The following table reports the density and Fermi velocity of 8 crystals that contain platinum. All values were computed at the PBEsol level with Quantum ESPRESSO.

| crystal | density (g/cm³) | mean Fermi velocity (×10⁵ m/s) |
|---|---|---|
| CuPt (WC type) | 16.028 | 7.252 |
| PtRh2 (Immm) | 15.848 | 4.069 |
| InPt3 (Cu3Au type) | 18.328 | 3.984 |
| CoPdPt (Imm2) | 14.723 | 3.536 |
| Cu2PtRh (R3m) | 13.577 | 3.369 |
| NiPtRu2 (C2/m) | 14.479 | 3.061 |
| Ti2ZnPt (P4/mmm) | 9.793 | 2.944 |
| MnFeNiPt (P3m1) | 13.055 | 2.764 |

The Fermi velocity is highest for CuPt (7.252 ×10⁵ m/s) and lowest for MnFeNiPt (2.764 ×10⁵ m/s). For most of the crystals, a higher Fermi velocity goes together with a higher density. An exception is CuPt: its Fermi velocity (7.252 ×10⁵ m/s) is higher than that of InPt3 (3.984 ×10⁵ m/s), yet its density (16.028 g/cm³) is lower than that of InPt3 (18.328 g/cm³).